**Formation energy and lattice parameter c across crystals of space group Pmm2 that contain gold**

This entry collects formation energy and lattice parameter c of 6 crystals of space group Pmm2 that contain gold. We calculated everything with LDA, using VASP 6.6.1.

| crystal | formation energy (eV/atom) | c (Å) |
|---|---|---|
| Cu3Au3Sb2 | 0.0823 | 6.04 |
| Ag3Au3Sn2 | -0.0736 | 5.12 |
| Ag3Au | -0.0340 | 4.93 |
| AuPd3 | 0.0042 | 4.75 |
| In3Au | -0.0182 | 4.56 |
| Cu3Au | 0.0136 | 4.48 |

The lattice parameter c runs from 4.48 Å for Cu3Au up to 6.04 Å for Cu3Au3Sb2. There is no obvious pattern linking formation energy to lattice parameter c among these crystals.